### Crystals of space group P4/mmm: calculated volume per atom and density

Using VASP 6.6.1 at the PBE level, we have calculated the volume per atom and density of 9 crystals of space group P4/mmm. The results are collected in the table below. The mean atomic mass is not a calculated quantity but follows directly from the chemical formula.

```
crystal   mean atomic mass (u)  volume per atom (Å³)  density (g/cm³)
ScTa3                      147                  19.5             12.5
HfO2                        70                  10.9             10.7
AgB                         59                  15.3              6.5
ScZr4O                      71                  19.4              6.1
Al3Co2Ni                    43                  11.8              6.0
GaGeTe                      90                  26.7              5.6
Zr3C2                       60                  20.7              4.8
CaSc                        43                  31.9              2.2
Na3Ti2O                     30                  23.3              2.1
```

- On the whole, the data show an inverse tendency, with a lower density mostly found alongside a larger volume per atom.
- ScTa3 and Al3Co2Ni run counter to this tendency. The volume per atom of ScTa3 (19.5 Å³) exceeds that of Al3Co2Ni (11.8 Å³), whereas the density of ScTa3 (12.5 g/cm³) is higher than that of Al3Co2Ni (6.0 g/cm³).
- ScTa3 exhibits the larger volume per atom yet the higher density, a result attributable to its mean atomic mass of 147 u, compared with 43 u for Al3Co2Ni.
- For ScTa3 and ScZr4O, the volume per atom differs only slightly (19.5 Å³ versus 19.4 Å³), while the density differs clearly (12.5 g/cm³ versus 6.1 g/cm³).
- The largest volume per atom in the table belongs to CaSc (31.9 Å³), and the smallest to HfO2 (10.9 Å³).